I calculated the elastic constant C44, electronic permittivity and birefringence for 6 crystals that contain bismuth with PBEsol, using the unnamed code, and put the results in the table below.

```json
[
  {"crystal": "CaBiAsO6 (P312)", "C44 (GPa)": 41.4, "electronic relative permittivity": 4.37, "birefringence, extraordinary less ordinary index": -0.3600},
  {"crystal": "SrBi2O6 (P-31m)", "C44 (GPa)": 34.9, "electronic relative permittivity": 4.46, "birefringence, extraordinary less ordinary index": -0.3378},
  {"crystal": "BaBiAsO6 (P312)", "C44 (GPa)": 33.6, "electronic relative permittivity": 4.22, "birefringence, extraordinary less ordinary index": -0.3278},
  {"crystal": "NaZr2BiO6 (R3)", "C44 (GPa)": 61.0, "electronic relative permittivity": 5.27, "birefringence, extraordinary less ordinary index": -0.1036},
  {"crystal": "AlBiO3 (R3c)", "C44 (GPa)": 69.0, "electronic relative permittivity": 6.21, "birefringence, extraordinary less ordinary index": -0.0619},
  {"crystal": "Ca2ScBiO6 (R-3)", "C44 (GPa)": 70.3, "electronic relative permittivity": 4.89, "birefringence, extraordinary less ordinary index": 0.0359}
]
```

The electronic permittivity ranges from 4.22 for BaBiAsO6 up to 6.21 for AlBiO3. Going up in elastic constant C44, the electronic permittivity mostly goes up as well: a higher elastic constant C44 tends to come with a higher electronic permittivity. A case that breaks the pattern is CaBiAsO6. Its elastic constant C44 is higher than that of SrBi2O6 (41.4 GPa vs. 34.9 GPa), and still its electronic permittivity is lower, 4.37 against 4.46 for SrBi2O6. With 69.0 GPa and 70.3 GPa, AlBiO3 and Ca2ScBiO6 are almost level in elastic constant C44. Their electronic permittivity is another matter: 6.21 against 4.89.